For each of 18 point defects in crystals that contain zirconium, the maximum gap near the Fermi level and change in volume per atom were calculated with PBEsol, using VASP 6.6.1, and are entered in the table.

\begin{tabular}{lrrrr}
\hline
crystal & crystal structure & defect & max. gap near the Fermi level (eV) & change in volume (\%) \\
\hline
ZrTiO4 & Cm & 16.7\% V & 1.81 & 1.295 \\
ZrPtSi & half-Heusler & Ge-doped, cell of 24 atoms & 1.37 & 0.376 \\
ZrSiC2 & R3m & As-doped, cell of 28 atoms & 1.20 & 3.627 \\
ZrHfSi2O8 & I-4m2 & Ti-doped, cell of 36 atoms & 4.19 & 2.031 \\
ZrTi2Pb3O9 & P4mm & Sb-doped, cell of 30 atoms & 1.91 & 0.230 \\
Ba3Zr2O7 & I4/mmm & 14.3\% Cl & 2.82 & 8.947 \\
ZrSe2 & Pca2\_1 & Hf-doped, cell of 24 atoms & 0.48 & -0.226 \\
ZrTiPd2Sn2 & P-4m2 & 12.5\% Cu & 0.35 & -0.777 \\
Ba2ZrO4 & I4/mmm & Hf-doped, cell of 35 atoms & 3.12 & -0.339 \\
Zr3HfO8 & I-42m & Ti-doped, cell of 24 atoms & 3.35 & -0.675 \\
ZrO2 & P4\_2/mnm & F-doped, cell of 24 atoms & 3.72 & 1.118 \\
ZrNiSn & half-Heusler & 12.5\% Cu & 0.45 & 0.504 \\
ZrCoBi & half-Heusler & Sb-doped, cell of 24 atoms & 0.99 & -0.681 \\
Ba2ZrHfO6 & P4/mmm & Sr-doped, cell of 30 atoms & 3.30 & -0.595 \\
ZrHf3O8 & Pmm2 & Sc-doped, cell of 24 atoms & 4.33 & 0.082 \\
Ba2ZrTiO6 & P4mm & Ta-doped, cell of 40 atoms & 2.46 & 0.401 \\
ZrCdN2 & R-3m & C-doped, cell of 28 atoms & 1.52 & 0.482 \\
BaZr2PbO6 & Pmm2 & Bi-doped, cell of 40 atoms & 2.66 & 0.527 \\
\hline
\end{tabular}

Range of change in volume per atom: from -0.777 % for ZrTiPd2Sn2 with 12.5% Cu up to 8.947 % for Ba3Zr2O7 with 14.3% Cl. No clear trend links the maximum gap near the Fermi level to the change in volume per atom here. Similar change in volume per atom, different maximum gap near the Fermi level: Ti-doped Zr3HfO8 has -0.675 % and 3.35 eV, Sb-doped ZrCoBi has -0.681 % and 0.99 eV.